**Crystals of space group R3m that contain carbon: density of states near the Fermi level and lattice parameter a**

For 16 crystals of space group R3m that contain carbon, we calculated the density of states near the Fermi level and lattice parameter a with rev-vdW-DF2 as implemented in Quantum ESPRESSO. The column for mean atomic mass is derived from the formula, not from the calculations.

```
crystal     DOS within 0.2 eV of the Fermi level (states/eV per atom)  mean atomic mass (u)   a (Å)
GeSnPbC                                                         0.210                102.64  4.0523
GePb4C3                                                         0.224                117.18  3.8878
NbSi4Ge4C                                                       0.385                 50.78  3.8001
HfSi4Ge4C                                                       0.445                 59.34  3.7216
SiSn2C                                                          0.408                 69.38  3.6229
In4GeC2                                                         0.317                 79.42  3.5746
Si4Ge4PbC                                                       0.237                 62.21  3.5686
Al4SnC2                                                         0.227                 35.81  3.2606
Al4GeC2                                                         0.272                 29.23  3.2241
Au4GeC2                                                         0.440                126.36  3.2125
Si3GeSn2C4                                                      0.182                 44.23  3.1882
NbSiC2                                                          0.556                 36.25  3.1605
SiGe6C3                                                         0.316                 49.99  3.1171
Si4GeC3                                                         0.247                 27.63  3.0494
Si4GeC5                                                         0.167                 24.50  2.9428
SnB4C2                                                          0.165                 26.57  2.7814
```

GeSnPbC shows the largest lattice parameter a, 4.0523 Å. At the other end, SnB4C2 has the smallest lattice parameter a, 2.7814 Å. The lattice parameter a mostly increases with the mean atomic mass, so a higher mean atomic mass usually means a larger lattice parameter a.

A departure from this pattern appears for Au4GeC2 and NbSi4Ge4C. The mean atomic mass is higher for Au4GeC2 (126.36 u) than for NbSi4Ge4C (50.78 u), yet the lattice parameter a is smaller for Au4GeC2 (3.2125 Å) than for NbSi4Ge4C (3.8001 Å). A mean lattice parameter a of 3.8362 Å is found for the 3 crystals that contain lead, while the other crystals average 3.2812 Å.